We report the mean nearest-neighbour distance and surface energy of 6 films with (001) faces that contain tungsten, calculated at the LDA level with VASP.

\begin{tabular}{lrrrr}
\hline
crystal & crystal structure & film & mean nearest-neighbour distance (Å) & surface energy (J/m²) \\
\hline
W(001) & bcc & 14.1 Å & 2.6717 & 4.374 \\
AgW2(001) & Fmmm & 20.8 Å & 2.6714 & 4.168 \\
W3Si4Ge2(001) & C2/m & 13.7 Å & 2.5480 & 2.274 \\
WSi2(001) & I4/mmm & 7.8 Å & 2.5356 & 2.780 \\
W2MoSi6(001) & C222 & 19.7 Å & 2.5060 & 2.319 \\
WMo2Si6(001) & C222 & 13.1 Å & 2.4956 & 2.272 \\
\hline
\end{tabular}

On the whole, the data show a positive tendency, with a higher surface energy mostly found alongside a larger mean nearest-neighbour distance. Comparing W3Si4Ge2(001) with WSi2(001) illustrates a departure from the trend. With a mean nearest-neighbour distance of 2.5480 Å against 2.5356 Å, W3Si4Ge2(001) might be expected to follow the pattern, yet its surface energy of 2.274 J/m² is lower than the 2.780 J/m² found for WSi2(001). The highest surface energy in the table belongs to W(001) (4.374 J/m²), and the lowest to WMo2Si6(001) (2.272 J/m²).